Below are 12 films with (001) faces that contain oxygen with their electron affinity and minimum direct gap. All values were calculated with r2SCAN using VASP 6.6.1.

| crystal | crystal structure | film | electron affinity (eV) | minimum direct gap (eV) |
|---|---|---|---|---|
| BaTeO3(001) | P2_1/m | 6.8 Å | 1.2 | 4.215 |
| KTcO4(001) | I4_1/a | 6.3 Å | 4.0 | 3.854 |
| HfO2(001) | Pbca | 5.0 Å | 3.9 | 3.799 |
| Na2Be2O3(001) | P2_1/c | 7.4 Å | 1.3 | 3.712 |
| CaMoO4(001) | I4_1/a | 11.3 Å | 4.0 | 3.710 |
| MgTiO3(001) | C2/m | 19.1 Å | 3.5 | 3.306 |
| MoPbO4(001) | I4_1/a | 9.0 Å | 4.4 | 2.999 |
| NaIO4(001) | I4_1/a | 8.5 Å | 5.8 | 2.948 |
| GeO2(001) | P4_12_12 | 18.0 Å | 5.6 | 2.720 |
| AgReO4(001) | I4_1/a | 11.3 Å | 5.1 | 2.346 |
| SiGeO4(001) | P-42_1m | 16.8 Å | 5.0 | 1.621 |
| Ta2ZnO6(001) | P4_2/mnm | 4.6 Å | 7.0 | 1.220 |

Crystals with a larger minimum direct gap mostly have a smaller electron affinity. NaIO4(001) and SiGeO4(001) do not fit. The minimum direct gap is larger for NaIO4(001) (2.948 eV against 1.621 eV), while the electron affinity of NaIO4(001) is larger (5.8 eV against 5.0 eV). The trend fails for KTcO4(001) and MgTiO3(001) as well: although KTcO4(001) has the larger minimum direct gap of the two (3.854 eV, compared with 3.306 eV for MgTiO3(001)), its electron affinity of 4.0 eV is larger than the 3.5 eV of MgTiO3(001). Compare Na2Be2O3(001) and CaMoO4(001): minimum direct gap 3.712 eV and 3.710 eV, electron affinity 1.3 eV and 4.0 eV. Similar in one, clearly apart in the other.